# Mean nearest-neighbour distance and maximum zone-centre phonon frequency without LO shift of crystals of space group Pm-3n

Here are the mean nearest-neighbour distance and maximum zone-centre phonon frequency without LO shift of 7 crystals of space group Pm-3n, as obtained from EAM calculations with LAMMPS.

```
crystal,mean nearest-neighbour distance (Å),"max. phonon at Γ, no LO shift (cm⁻¹)"
Ta3Au,2.7446,196.03
Ta3Pt,2.7040,213.47
AgMo3,2.6249,323.04
TaMo3,2.6217,329.07
PtMo3,2.5961,339.26
TiMo3,2.6131,330.71
TaW3,2.6312,280.10
```

Here the maximum zone-centre phonon frequency without LO shift and the mean nearest-neighbour distance rank the crystals in strictly reversed order, from first to last. Of all entries, Ta3Au has the largest mean nearest-neighbour distance (2.7446 Å), while the mean nearest-neighbour distance of PtMo3 is smallest (2.5961 Å).